## Ionisation energy and electron affinity for a set of films with (001) faces

For 9 films with (001) faces, ionisation energy and electron affinity were computed with VASP at the PBE level and are collected below.

```
crystal      crystal structure                    film  ionisation energy (eV)  electron affinity (eV)
KF(001)                      –  14 Å, K at the surface                    5.96                     0.8
PbF2(001)                 Pnma                  11.5 Å                    6.52                     2.1
ZrO2(001)             I4_1/amd                  10.8 Å                    5.93                     2.8
YN(001)              rock salt                  17.2 Å                    3.24                     3.0
PbTe(001)            rock salt                  16.4 Å                    4.64                     3.7
PdSbTe(001)              P2_13                   6.6 Å                    4.65                     4.6
Ag2SO4(001)               Fddd                   6.1 Å                    6.48                     4.8
RhO2(001)               rutile                   6.2 Å                    5.49                     5.4
GaInO3(001)               C2/m                  17.9 Å                    6.44                     6.0
```

Across these crystals, electron affinity does not follow ionisation energy in any evident way. With 6.0 eV, the electron affinity of GaInO3(001) is the largest in the set. At the other end, KF(001) has 0.8 eV. PbF2(001) and Ag2SO4(001) have nearly equal ionisation energies (6.52 eV and 6.48 eV) but clearly different electron affinities (2.1 eV and 4.8 eV).